Calculated minimum optical phonon frequency and mean nearest-neighbour distance of 11 crystals of space group P4/mmm. Method PET-OMAD-S, program UPET 0.3.1.

```
crystal   min. optical phonon at Γ (cm⁻¹)  mean nearest-neighbour distance (Å)
ScAlN2                                191                                2.143
Nb4CN3                               −206                                2.182
ZrMoN2                               −140                                2.204
HfTa3C4                                96                                2.220
Hf2CN                                 150                                2.275
Sr2LiCBr                               18                                2.584
GaInS2                                 62                                2.705
ZnAgPt6                                77                                2.733
Al3Ag                                  79                                2.820
KSn2PCl6                              −49                                2.852
SnPbTeSe                              −78                                3.097
```

The largest mean nearest-neighbour distance belongs to SnPbTeSe at 3.097 Å, the smallest mean nearest-neighbour distance to ScAlN2 at 2.143 Å. Minimum optical phonon frequency and mean nearest-neighbour distance show no clear relation in this table. The phonon frequencies include negative values. These mark imaginary modes, so the structure is not stable in this form.